The table lists outward shift of the neighbours and maximum shift of a host atom for 11 silicon vacancies in crystals that contain germanium, calculated with GFN1-xTB in tblite.

| crystal | crystal structure | defect | mean outward shift of neighbours (Å) | max. shift of a host atom (Å) |
|---|---|---|---|---|
| Si4GeC5 | R3m | Si vacancy (site 3 of 4), cell of 39 atoms | 0.28 | 0.335 |
| SiGe3 | C2/m | Si vacancy (next to 4 Ge), cell of 31 atoms | -0.07 | 0.150 |
| SiGe | C2/m | Si vacancy (site 2 of 3), cell of 35 atoms | -0.08 | 0.250 |
| SiGe7 | Amm2 | Si vacancy, cell of 31 atoms | -0.10 | 0.113 |
| Si3Ge2 | Imm2 | Si vacancy (site 3 of 6), cell of 29 atoms | -0.11 | 0.281 |
| Si7Ge6Sn | R3m | Si vacancy (site 7 of 7), cell of 41 atoms | -0.15 | 0.191 |
| Si7GeSn2 | Imm2 | Si vacancy (site 3 of 7), cell of 29 atoms | -0.42 | 0.558 |
| Si5Ge4Sn3 | P3m1 | Si vacancy (site 2 of 5), cell of 35 atoms | -0.49 | 2.043 |
| Si3Ge2Sn | P3m1 | Si vacancy (next to 3 Si and 1 Sn), cell of 23 atoms | -0.49 | 2.022 |
| SiGe5Sn2 | R3m | Si vacancy, cell of 31 atoms | -0.62 | 0.652 |
| Si2Ge3Sn | P3m1 | Si vacancy (site 2 of 4), cell of 47 atoms | -0.64 | 2.581 |

Where the maximum shift of a host atom is larger, the outward shift of the neighbours is usually smaller. An exception: the Si vacancy in Si4GeC5 has a larger maximum shift of a host atom than the Si vacancy in SiGe7 (0.335 Å against 0.113 Å), while its outward shift of the neighbours is larger (0.28 Å against -0.10 Å). 6 crystals here contain tin. Their maximum shift of a host atom averages 1.341 Å, against 0.226 Å for the others. Maximum shift of a host atom ranges from 0.113 Å for the Si vacancy in SiGe7 to 2.581 Å for the Si vacancy in Si2Ge3Sn.